This table collects calculated band gap and effective hole mass for 8 crystals of three elements. The calculations were carried out in GPAW with LDA. The crystal structures had already been relaxed with PBEsol before these calculations were done.

```
crystal  structure  band gap (eV)  hole mass (mₑ)
Be3CdF8       C2/m           5.10           2.949
Li4SnO4       Cmcm           2.68           1.438
Cs4HgP2       R-3m           0.64           1.024
TiSnO3        P4mm           0.89           0.463
Ga5InP6       Pmm2           1.30           0.223
Al3BAs4       Amm2           0.41           0.182
TaNbN2        Imm2           0.39           0.162
Ga4As3P         Pc           0.65           0.097
```

The data suggest that the effective hole mass tends to increase with the band gap, even if not every crystal follows this. Ga5InP6 and Cs4HgP2 are a case where the tendency fails, since Ga5InP6 has the larger band gap (1.30 eV compared with 0.64 eV) but an effective hole mass that is smaller (0.223 mₑ compared with 1.024 mₑ).